### Volume per atom and density of crystals with the cubic Laves structure

For 14 crystals with the cubic Laves structure, the volume per atom and density below were calculated with PBE in VASP. No calculation enters the mean atomic mass, which follows from the formula.

| crystal | volume per atom (Å³) | mean atomic mass (u) | density (g/cm³) |
|---|---|---|---|
| CdAg2 | 20.2 | 109 | 9.0 |
| CdGe2 | 21.6 | 86 | 6.6 |
| ZnW2 | 17.5 | 144 | 13.7 |
| Hf2Si | 20.9 | 128 | 10.2 |
| TiHg2 | 21.3 | 150 | 11.7 |
| AuRh2 | 16.1 | 134 | 13.9 |
| MoTe2 | 24.8 | 117 | 7.8 |
| Y2Si | 26.2 | 69 | 4.3 |
| Na2Sc | 29.1 | 30 | 1.7 |
| Al2Ni | 14.6 | 38 | 4.3 |
| Co2Bi | 16.1 | 109 | 11.2 |
| LuY2 | 33.0 | 118 | 5.9 |
| SrPb2 | 36.0 | 167 | 7.7 |
| Sn2Br | 29.9 | 106 | 5.9 |

The density is highest for AuRh2 (13.9 g/cm³) and lowest for Na2Sc (1.7 g/cm³). The density tends to be higher where the mean atomic mass is higher. Compare SrPb2 and Co2Bi: the mean atomic mass is 167 u against 109 u, the density 7.7 g/cm³ against 11.2 g/cm³, so SrPb2 combines a higher mean atomic mass with a density that is lower. Since density is mean atomic mass over volume per atom, SrPb2 is less dense than Co2Bi when its larger volume per atom (36.0 Å³ against 16.1 Å³) outweighs its heavier atoms, which is the case here. The tendency also fails for LuY2 and CdAg2. Although the mean atomic mass of LuY2 is higher (118 u against 109 u), its density is lower (5.9 g/cm³ against 9.0 g/cm³ for CdAg2). Why LuY2 is less dense than CdAg2: its volume per atom is 33.0 Å³, against 20.2 Å³. This more than offsets its heavier atoms, as density equals mean atomic mass divided by volume per atom.

Measured volumes are usually slightly smaller than those from PBE, so the densities here are likely slightly low.